### Table of density, lattice parameter a and formation energy for crystals of space group P-6m2 that contain nitrogen

The data cover 17 crystals of space group P-6m2 that contain nitrogen. For each one the table gives the density, lattice parameter a and formation energy. We calculated them with PBE, using CP2K 2026.2.

| crystal | density (g/cm³) | a (Å) | formation energy (eV/atom) |
|---|---|---|---|
| HfTa2NbN4 | 13.1 | 3.00 | −1.334 |
| ZrVN2 | 6.8 | 2.99 | −1.264 |
| HfV5N6 | 7.8 | 2.85 | −1.122 |
| TiWN2 | 10.9 | 2.88 | −1.092 |
| MgTiAl2N4 | 3.4 | 3.35 | −1.085 |
| Ti2NCl | 4.8 | 3.00 | −1.051 |
| La2TiMoN4 | 7.5 | 3.21 | −0.968 |
| Hf2WMoN4 | 13.3 | 2.98 | −0.929 |
| Ta2NbCN2 | 12.3 | 2.99 | −0.923 |
| CaTiN2 | 3.4 | 3.81 | −0.920 |
| TiW2N3 | 12.6 | 2.87 | −0.798 |
| La2VMoN4 | 7.9 | 3.13 | −0.778 |
| Ta2WCN2 | 15.0 | 2.94 | −0.694 |
| HfSiN2 | 9.6 | 2.87 | −0.436 |
| SrTiN2 | 4.2 | 3.99 | −0.402 |
| ZrGeN2 | 6.1 | 3.21 | −0.380 |
| MgTiIn2N4 | 5.4 | 3.56 | −0.368 |

Sorting by density roughly reverses the order by lattice parameter a. Crystals with a higher density mostly have a smaller lattice parameter a. HfTa2NbN4 is an exception. Its density is higher than that of HfV5N6 (13.1 g/cm³ against 7.8 g/cm³). Yet its lattice parameter a is larger: 3.00 Å against 2.85 Å. The 3 crystals that contain tantalum have a mean density of 13.5 g/cm³. The others have a mean of 7.4 g/cm³. Volumes from PBE are usually a little larger than measured. Densities are therefore slightly too low.